Using GPAW 26.7.0 at the r2SCAN level, we computed the minimum optical phonon frequency, elastic constant C11, Debye temperature and elastic constant C12 of 13 crystals of three elements. The table collects these results.

```
crystal                min. optical phonon at Γ (cm⁻¹)  C11 (GPa)  elastic Debye temperature (K)  C12 (GPa)
NaCuSe (P4/nmm)                                     46         95                          273.2       15.4
InTlSe2 (I4/mcm)                                    12         44                          156.3       17.1
LiMgAl (half-Heusler)                              197         45                          237.3       27.3
NaTiAs (P4/nmm)                                    124         90                          302.3       28.3
Li2CuPb (F-43m)                                    121         68                          262.1       41.1
MgCuSn (half-Heusler)                              163        124                          324.8       46.9
Li2AlPd (F-43m)                                    199         94                          379.4       60.5
LuAuSn (half-Heusler)                              132        149                          238.7       70.1
LiIn2Rh (Heusler)                                  137        125                          286.9       89.7
AlGaCo (half-Heusler)                              214        195                          398.9       98.4
TaFeSb (half-Heusler)                              181        355                          374.4      104.1
LiAl2Rh (Heusler)                                  212        171                          498.2      109.8
HfTaGe2 (P4/mmm)                                    61        229                          310.4      150.5
```

The Debye temperature ranges from 156.3 K for InTlSe2 to 498.2 K for LiAl2Rh. Compare the Debye temperature with the minimum optical phonon frequency: where one is higher, the other is usually higher too. A counterexample is found in HfTaGe2 and LiMgAl: 310.4 K against 237.3 K in Debye temperature, so HfTaGe2 has the higher Debye temperature, but 61 cm⁻¹ against 197 cm⁻¹ in minimum optical phonon frequency, so its minimum optical phonon frequency is lower. If we take only the 4 crystals that contain aluminium, we find a mean Debye temperature of 378.4 K, compared with 281.0 K for all others.